Calculations with PBEsol in GPAW 26.7.0 give the mean nearest-neighbour distance, minimum direct gap and electron affinity of the 9 films with (010) faces shown in the table.

```
crystal,crystal structure,film,mean nearest-neighbour distance (Å),minimum direct gap (eV),electron affinity (eV)
RbK5Cl6(010),C2/m,20.0 Å,3.0802,4.4,1.42
LiGaS2(010),Pna2_1,7.9 Å,2.2706,2.9,3.48
ZrSiN2F2(010),Fdd2,4.9 Å,1.7451,2.7,3.73
ZnCdSe2(010),Cm,6.2 Å,2.4511,1.9,3.92
GaInAs2(010),Cm,4.1 Å,2.4651,1.7,3.65
CuBiS2(010),Pnma,7.8 Å,2.3074,1.0,4.42
AlGaInAs3(010),Cm,6.2 Å,2.4821,0.8,4.83
Ge3Te2S(010),Cm,8.1 Å,2.6058,0.8,4.10
CdHg2Te3(010),Imm2,20.7 Å,2.7891,0.4,4.63
```

The electron affinity ranges from 1.42 eV for RbK5Cl6(010) to 4.83 eV for AlGaInAs3(010). Crystals with a larger minimum direct gap generally have a smaller electron affinity. The tendency does not hold for ZrSiN2F2(010) and GaInAs2(010): the minimum direct gap of ZrSiN2F2(010) is larger (2.7 eV against 1.7 eV), while its electron affinity is larger (3.73 eV against 3.65 eV).